Calculated values of density, band gap and formation energy across crystals that contain magnesium

Using PBEsol as implemented in GPAW, we computed the density, band gap and formation energy of 11 crystals that contain magnesium. The table below summarizes these values. The mean atomic mass in the table is not a calculated result, but follows directly from the chemical formula.

| crystal | density (g/cm³) | band gap (eV) | formation energy (eV/atom) | mean atomic mass (u) |
|---|---|---|---|---|
| MgTl3 (P6_3/mmc) | 10.10 | 0.000 | 0.00 | 159.4 |
| MgZnHgTe3 (Imm2) | 5.86 | 0.724 | -0.45 | 112.2 |
| Mg2Zn3Te5 (Imm2) | 4.90 | 1.552 | -0.55 | 88.3 |
| Mg5ZnTe6 (P31m) | 4.07 | 2.146 | -0.74 | 79.4 |
| MgCdTeS (P3m1) | 4.34 | 0.575 | -0.73 | 74.1 |
| MgCd2S3 (Pmn2_1) | 4.00 | 1.469 | -0.90 | 57.6 |
| Mg2Zn2Se3S (Pm) | 3.98 | 1.748 | -0.98 | 56.0 |
| MgCdS2 (Cm) | 3.54 | 2.005 | -1.03 | 50.2 |
| Mg4Ta2O9 (P-3c1) | 6.18 | 4.228 | -2.87 | 40.2 |
| Mg3SiSe (P3m1) | 2.83 | 0.000 | -0.35 | 36.0 |
| NaMg4Sc (F-43m) | 1.86 | 0.000 | 0.13 | 27.5 |

In general, the band gap is smaller where the formation energy is higher, although the trend is not strict. The trend does not hold for Mg5ZnTe6 and Mg2Zn2Se3S. Although the formation energy of Mg5ZnTe6, -0.74 eV/atom, is higher than that of Mg2Zn2Se3S, -0.98 eV/atom, its band gap is larger, at 2.146 eV against 1.748 eV. Among these crystals, NaMg4Sc has the highest formation energy at 0.13 eV/atom, while Mg4Ta2O9 has the lowest at -2.87 eV/atom. The band gaps reported here come from PBEsol, which usually gives smaller values than measurement. These results do not indicate whether each crystal can be made in practice, and some of the structures exist only on paper.